### Crystals of space group P6_3/mmc: minimum direct gaps

For 11 crystals of space group P6_3/mmc, the minimum direct gaps were calculated with G0W0@PBE. The calculations were run in ABINIT, and the results are collected in the table below. Each crystal structure had first been relaxed using PBE. The column of mean atomic masses is derived from the formula, not from the calculations.

| crystal | mean atomic mass (u) | minimum direct gap (eV) |
|---|---|---|
| RbF | 52 | 8.234 |
| KCl | 37 | 7.808 |
| C | 12 | 6.739 |
| CaHCl | 26 | 6.171 |
| CaHBr | 40 | 5.620 |
| MgO | 20 | 5.515 |
| CaHI | 56 | 5.085 |
| AlN | 20 | 4.576 |
| BaO | 77 | 3.275 |
| Na2S | 26 | 3.108 |
| LiCuS | 34 | 1.299 |

The minimum direct gap does not follow the mean atomic mass in any evident way.